## Magnesium vacancies: maximum gap near the Fermi level and maximum atomic spin moment

We calculated maximum gap near the Fermi level and maximum atomic spin moment for 11 magnesium vacancies with HSE06. VASP 6.6.1 was used for all runs. The results are listed below. Before these calculations, all structures had been relaxed with PBEsol.

```
crystal     crystal structure                                                                  defect  max. gap near the Fermi level (eV)  max. spin moment of an atom (μB)
Mg2SiO4                  Imma                              Mg vacancy (site 2 of 3), cell of 27 atoms                                 4.7                             0.711
Mg2Zn3O5                  R3m                              Mg vacancy (site 1 of 2), cell of 29 atoms                                 2.3                             0.505
MgZnO2                  I-42d  Mg vacancy, +0.75% biaxial strain in the (001) plane, cell of 31 atoms                                 1.8                             0.417
MgSc2O4                spinel                                            Mg vacancy, cell of 27 atoms                                 3.9                             0.414
Mg6ZnO7                  C2/m                              Mg vacancy (site 3 of 3), cell of 41 atoms                                 4.5                             0.395
MgZn3O4                  Amm2                                            Mg vacancy, cell of 31 atoms                                 1.5                             0.394
MgZnSe2                  P3m1                                            Mg vacancy, cell of 35 atoms                                 2.2                             0.299
Mg6Te2SeS3               Pmm2                              Mg vacancy (site 2 of 6), cell of 23 atoms                                 2.2                             0.236
MgCdTe2                  P3m1                                            Mg vacancy, cell of 35 atoms                                 1.8                             0.189
CaMgC2O6                  R-3                                            Mg vacancy, cell of 39 atoms                                 6.5                             0.175
MgI2                        –                                     Mg vacancy, sheet, cell of 35 atoms                                 4.2                             0.145
```

We find no clear trend of the maximum atomic spin moment with the maximum gap near the Fermi level in this set. The Mg vacancy in Mg2SiO4 and the Mg vacancy in MgI2 mark the two ends of the maximum atomic spin moment range. The value is 0.711 μB for the Mg vacancy in Mg2SiO4 and 0.145 μB for the Mg vacancy in MgI2.